Crystals that contain hafnium, calculated Poisson's ratio and elastic constant C11

13 crystals that contain hafnium. Columns: Poisson's ratio and elastic constant C11. Values calculated with MACE-MPA-0, run in MACE 0.3.16.

```
crystal                    Poisson's ratio  C11 (GPa)
HfTa2C3 (P-3m1)                       0.23      640.8
Hf3NbC4 (R-3m)                        0.22      547.1
HfWMoC2 (R3m)                         0.33      430.9
Hf2Ti2N3 (R3m)                        0.30      421.2
Hf2Ta3N5 (R-3m)                       0.39      419.3
ZrHfW2N4 (P-6m2)                      0.31      367.1
Hf2FePt3 (R-3m)                       0.32      351.9
CaHfO3 (cubic perovskite)             0.28      350.5
HfGeO4 (I4_1/amd)                     0.33      337.7
SrHf2PbO6 (Fm-3m)                     0.27      325.8
Hf4Cd3SnO12 (Im-3)                    0.30      307.5
Hf2VRh (P4/mmm)                       0.31      240.6
HfSn3Se8 (R-3m)                       0.26       54.1
```

Poisson's ratio versus elastic constant C11: no discernible pattern. Elastic constant C11 is almost the same for Hf2Ti2N3 and Hf2Ta3N5, 421.2 GPa and 419.3 GPa. Poisson's ratio differs clearly: 0.30 and 0.39.